Calculated density of states near the Fermi level and Fermi velocity of crystals of space group Fm-3m

For 13 crystals of space group Fm-3m, the density of states near the Fermi level and Fermi velocity given below were obtained from r2SCAN calculations carried out in the unnamed code.

| crystal | DOS within 0.2 eV of the Fermi level (states/eV per atom) | mean Fermi velocity (×10⁵ m/s) |
|---|---|---|
| Hf3Sn | 1.475 | 2.27 |
| AlRu3 | 0.848 | 2.61 |
| TiZn3 | 0.446 | 3.90 |
| Ca3In | 0.658 | 4.28 |
| TiTa3 | 1.636 | 4.30 |
| TaNb3 | 1.421 | 5.45 |
| TiMo3 | 0.782 | 5.70 |
| SrMg3 | 0.597 | 5.75 |
| Ta3W | 0.995 | 6.44 |
| NbMo3 | 0.507 | 7.09 |
| Li3Au | 0.302 | 7.82 |
| Cu3Pt | 0.299 | 7.97 |
| Cu3Sn | 0.203 | 12.91 |

A higher density of states near the Fermi level is, for most entries, accompanied by a lower Fermi velocity. This does not apply to every pair. Ta3W has a higher density of states near the Fermi level than TiZn3 (0.995 states/eV per atom and 0.446 states/eV per atom) and nevertheless a higher Fermi velocity (6.44 ×10⁵ m/s and 3.90 ×10⁵ m/s).